I ran PBE+D3(BJ) calculations in VASP 6.6.1 for 19 crystals of three elements, and the table below gives the minimum direct gap and volume per atom that came out of them. The mean atomic mass is listed only for reference, since it follows from the formula rather than from the calculations.

```
crystal    structure  mean atomic mass (u)  minimum direct gap (eV)  volume per atom (Å³)
AlHO2           Pnma                    15                      5.9                  7.38
Si4PbC7          P-6                    34                      0.2                 13.45
NbGaO4          P2/m                    38                      2.7                 12.50
TiSn2S6         C2/m                    53                      0.5                 21.32
MgCd3O4         P3m1                    53                      0.2                 15.48
GaSbS3          C2/m                    58                      1.7                 22.81
Mo2SeS3         Pmm2                    61                      1.2                 17.89
SrPbF4        P4/nmm                    62                      4.2                 16.63
ZrHfS4          P2/m                    66                      0.9                 21.65
YBiO3           Pmm2                    69                      1.8                 16.57
Mo4Se5S3          Pm                    73                      1.1                 18.88
HfBr2F2         Cmmm                    75                      2.5                 28.22
SnSeS     I2_12_12_1                    77                      1.3                 28.26
CaSbSe3          R-3                    80                      1.3                 28.82
HfPtS4          P2/m                    84                      0.9                 19.74
GaIn3Se4      P2_1/m                    91                      0.4                 28.20
ZnCdTe2         P3m1                   108                      0.7                 31.38
MoTe4Br          P-1                   114                      0.7                 29.01
BaMg2Bi2       P-3m1                   121                      0.6                 33.35
```

The volume per atom ranges from 7.38 Å³ for AlHO2 up to 33.35 Å³ for BaMg2Bi2. The volume per atom and the mean atomic mass broadly go together here, so that a larger volume per atom usually comes with a higher mean atomic mass.

Not every pair fits, though. TiSn2S6 has a volume per atom of 21.32 Å³ and YBiO3 one of 16.57 Å³, so TiSn2S6 is the one with the larger volume per atom, and still its mean atomic mass of 53 u is lower than the 69 u of YBiO3. GaSbS3 is likewise out of line when set next to Mo4Se5S3. It has the larger volume per atom of the two (22.81 Å³, against 18.88 Å³ for Mo4Se5S3), while its mean atomic mass of 58 u is lower than the 73 u found for Mo4Se5S3. The 4 crystals that contain oxygen have a mean volume per atom of 12.98 Å³, while the others average 23.97 Å³.